# Computed Poisson's ratio, bulk modulus and volume per atom for crystals that contain tellurium

For 14 crystals that contain tellurium, the Poisson's ratio, bulk modulus and volume per atom were obtained from LDA calculations in CP2K and are collected in the following table.

| crystal | structure | Poisson's ratio | bulk modulus (GPa) | volume per atom (Å³) |
|---|---|---|---|---|
| Rb2Te | antifluorite | 0.325 | 14 | 47.8 |
| K2Te | antifluorite | 0.305 | 16 | 42.0 |
| Ga4TeSe2S | P3m1 | 0.254 | 32 | 24.3 |
| Sn2TeSeS2 | P3m1 | 0.319 | 39 | 24.5 |
| GeSn2Te3Se | Cm | 0.320 | 39 | 28.8 |
| BiSbTe2Se | R3m | 0.248 | 45 | 30.1 |
| Sb2Te2Se | R3m | 0.245 | 47 | 29.2 |
| Zn2CdTe3 | P3m1 | 0.316 | 51 | 29.3 |
| Hg4TeSe3 | P3m1 | 0.380 | 53 | 29.6 |
| ZnHgTeSe | Pmm2 | 0.344 | 56 | 27.6 |
| Hg4TeS3 | I-42m | 0.383 | 57 | 26.8 |
| Zn4Te3Se | P-43m | 0.298 | 59 | 25.9 |
| LaTe | rock salt | 0.337 | 67 | 32.3 |
| GaCuTeS | Cc | 0.303 | 74 | 21.8 |

The lowest Poisson's ratio is obtained for Sb2Te2Se, with 0.245, and the highest for Hg4TeS3, with 0.383. No clear relation between the Poisson's ratio and the bulk modulus is apparent in this table. The mean Poisson's ratio amounts to 0.369 for the 3 crystals that contain mercury and to 0.297 for the others.